The data cover 12 crystals that contain tantalum. Their formation energy, density and volume per atom were computed in the unnamed plane-wave code at the HSE06 level.

```
crystal               formation energy (eV/atom)  density (g/cm³)  volume per atom (Å³)
HfTaMoC3 (Imm2)                           -0.555             12.2                 11.12
LiTaO3 (R3c)                              -2.803              7.5                 10.51
TaNbN2 (Pmma)                             -1.238             12.0                 10.47
TaMoN2 (Pmma)                             -0.676             12.5                 10.15
TaNb5Co4Cu2 (I4/mmm)                       0.232              9.9                 14.11
TaNbN2 (Pbcm)                             -1.239             12.0                 10.48
Ta3VC4 (Pm-3m)                            -0.657             12.6                 10.55
Ta2V2Si4As3P (I4mm)                       -0.577              7.8                 14.71
TaPt4 (I4/m)                              -0.686             20.6                 15.47
TaAlMoC (P6_3mc)                          -0.419              9.6                 13.62
Ta8Cr (I4/mmm)                             0.128             15.9                 17.40
Ta2V2Si4AsP3 (I4mm)                       -0.618              7.2                 14.21
```

The highest density in the table belongs to TaPt4, at 20.6 g/cm³. The lowest belongs to Ta2V2Si4AsP3, at 7.2 g/cm³. In this table, the volume per atom does not follow the density in any clear way. Density equals mean atomic mass over volume per atom. In units of u and Å³, this quotient times 1.6605 is the density in g/cm³.